Calculated band gap and mean nearest-neighbour distance for 16 crystals of space group P3m1 that contain phosphorus. Method PBEsol, program CP2K. The mean atomic mass needs no calculation and is given from the formula. Band gaps calculated with PBEsol are usually smaller than measured ones. These calculations do not show whether all of these crystals can be made. Some exist only on paper.

| crystal | band gap (eV) | mean atomic mass (u) | mean nearest-neighbour distance (Å) |
|---|---|---|---|
| BaZn2AsP | 0.224 | 75 | 2.6400 |
| In6SbAs3P2 | 0.000 | 91 | 2.6283 |
| Al2InSb2P | 0.000 | 74 | 2.6097 |
| TaNbMo2P4 | 0.000 | 74 | 2.4807 |
| Al6SbAs3P2 | 0.309 | 48 | 2.4535 |
| Ga6SbAs3P2 | 0.000 | 69 | 2.4392 |
| Al2GaAs2P | 1.167 | 51 | 2.4276 |
| GaInP2 | 0.562 | 62 | 2.4215 |
| AlGaInP3 | 0.975 | 51 | 2.3975 |
| In6SbAsP2N2 | 0.000 | 81 | 2.3969 |
| In3AsPN | 0.000 | 77 | 2.3801 |
| Al5GaP6 | 1.472 | 33 | 2.3777 |
| Al2GaP3 | 1.506 | 36 | 2.3742 |
| Al5BP6 | 0.778 | 28 | 2.2752 |
| GaB2P3 | 0.000 | 31 | 2.0197 |
| B2AsP | 0.908 | 32 | 1.9922 |

BaZn2AsP has the largest mean nearest-neighbour distance in the table, 2.6400 Å. B2AsP has the smallest, 1.9922 Å. In most rows a larger mean nearest-neighbour distance goes with a higher mean atomic mass.

Counterexample: mean nearest-neighbour distance of Al6SbAs3P2 is larger than that of In3AsPN (2.4535 Å, 2.3801 Å), yet the mean atomic mass of Al6SbAs3P2 is lower (48 u, 77 u). Similar mean nearest-neighbour distance, different mean atomic mass: In3AsPN (2.3801 Å, 77 u) and Al5GaP6 (2.3777 Å, 33 u).